We calculated density of states near the Fermi level and work function for 10 films with (100) faces with optB88-vdW, using VASP, and put the results in the table below. The geometries come from an earlier relaxation with PBEsol.

| crystal | crystal structure | film | DOS within 0.2 eV of the Fermi level (states/eV per atom) | work function (eV) |
|---|---|---|---|---|
| TiSi2(100) | Fddd | 4.8 Å | 0.643 | 4.159 |
| LaSbTe(100) | P4/nmm | 10.9 Å | 0.449 | 4.556 |
| PtIrSiGe(100) | Pmn2_1 | 5.4 Å | 0.419 | 5.016 |
| CoAg2Sn(100) | P4/nmm | 6.1 Å | 0.888 | 4.596 |
| Ta2NbC3(100) | C2/m | 20.0 Å | 0.278 | 3.920 |
| NbAl3(100) | I4/mmm | 3.8 Å | 1.010 | 4.315 |
| AgIrSi2(100) | Pmn2_1 | 7.1 Å | 0.269 | 4.831 |
| HfTiSi2(100) | Pmn2_1 | 5.5 Å | 0.537 | 4.179 |
| HfTiSi3Ge(100) | C2 | 8.6 Å | 0.474 | 4.294 |
| InHg2(100) | I4/mmm | 9.2 Å | 0.366 | 4.355 |

Between work function and density of states near the Fermi level there's no clear relation in this table. PtIrSiGe(100) has the largest work function here, 5.016 eV. At the other end is Ta2NbC3(100), with 3.920 eV.